Below are change in volume per atom and distance to the site's neighbours of 9 point defects in crystals that contain niobium. They come from PET-OMat-S calculations run in UPET.

| crystal | crystal structure | defect | change in volume (%) | mean distance to neighbours (Å) |
|---|---|---|---|---|
| TaNbC2 | P4/mmm | Pb-doped, cell of 32 atoms | 2.630 | 2.3524 |
| Nb3B4 | Immm | 6.67% Cr, −2% biaxial strain in the (001) plane | -0.627 | 2.3964 |
| ZrNb2CN2 | Immm | Sc-doped, cell of 30 atoms | -0.534 | 2.2588 |
| NbCr2 | cubic Laves | W-doped, cell of 24 atoms | 1.728 | 2.5398 |
| TaNb3P4 | Cm | 11.1% Mo | -0.904 | 2.5172 |
| Li2TaNbO6 | R3 | Mo-doped, cell of 40 atoms | -0.260 | 1.9970 |
| TaNbCN | Pmm2 | 25% P | 6.408 | 2.4916 |
| Ta3Nb5N8 | P3m1 | 4.17% O | 0.146 | 2.2780 |
| NbC | I4/mmm | Ta-doped, +0.75% biaxial strain in the (001) plane, cell of 32 atoms | -0.043 | 2.2296 |

- Of all entries, TaNbCN with 25% P has the largest change in volume per atom (6.408 %). TaNb3P4 with 11.1% Mo has the smallest (-0.904 %).
- In these data, the change in volume per atom does not follow the distance to the site's neighbours in any clear way.
- For the 4 crystals that contain carbon, the mean change in volume per atom is 2.115 %. For the rest it is 0.017 %.